Calculated minimum direct gap and mean nearest-neighbour distance for crystals that contain rhodium

For 7 crystals that contain rhodium, the minimum direct gap and mean nearest-neighbour distance given here were computed with PBE, using VASP 6.6.1.

| crystal | structure | minimum direct gap (eV) | mean nearest-neighbour distance (Å) |
|---|---|---|---|
| KRhO2 | R-3m | 1.578 | 2.24 |
| LiRhO2 | R-3m | 1.366 | 2.11 |
| NaRhO2 | R-3m | 1.334 | 2.17 |
| Li2CoRhO4 | C2/m | 1.088 | 2.00 |
| MgRh2O4 | spinel | 1.083 | 2.04 |
| CuRhO2 | R-3m | 0.994 | 1.91 |
| CaZnRh4O8 | F-43m | 0.883 | 2.07 |

The mean nearest-neighbour distance ranges from 1.91 Å for CuRhO2 to 2.24 Å for KRhO2. Crystals with a larger mean nearest-neighbour distance tend to have a larger minimum direct gap as well, though the trend is not strict. Compare CaZnRh4O8 with Li2CoRhO4. The former has the larger mean nearest-neighbour distance, 2.07 Å against 2.00 Å, but its minimum direct gap is smaller, 0.883 eV against 1.088 eV. Going down the group, the mean nearest-neighbour distance rises without interruption, as the series LiRhO2 2.11 Å, NaRhO2 2.17 Å, KRhO2 2.24 Å shows.